**Table of mean nearest-neighbour distance and formation energy for crystals that contain gallium**

Calculated quantities: mean nearest-neighbour distance and formation energy. Set: 8 crystals that contain gallium. Method: PBEsol. Program: GPAW. The mean atomic mass follows from the chemical formula and is therefore not an output of the calculations.

| crystal | mean nearest-neighbour distance (Å) | mean atomic mass (u) | formation energy (eV/atom) |
|---|---|---|---|
| AlGa3F12 (Im-3m) | 1.866 | 29.01 | -2.7980 |
| AlGaCu2O4 (P-3m1) | 1.885 | 35.97 | -1.7177 |
| Ti3Ga2Pt3B (Amm2) | 2.433 | 97.68 | -0.6018 |
| ScGa3N4 (Pm-3m) | 2.158 | 38.77 | -0.5884 |
| ZrNb2Ga9 (C2/m) | 2.677 | 75.38 | -0.4379 |
| GaInSe2 (P4/mmm) | 2.809 | 85.62 | -0.4134 |
| Ga2InSb3 (C222_1) | 2.676 | 103.26 | -0.1124 |
| GaAs (rock salt) | 2.658 | 72.32 | -0.0628 |

On the whole, formation energy follows mean nearest-neighbour distance. Entries with a larger mean nearest-neighbour distance mostly show a higher formation energy. The tendency does not hold for ZrNb2Ga9 compared with GaAs. Although the mean nearest-neighbour distance of ZrNb2Ga9 is larger (2.677 Å against 2.658 Å), its formation energy, -0.4379 eV/atom, is lower than the -0.0628 eV/atom of GaAs.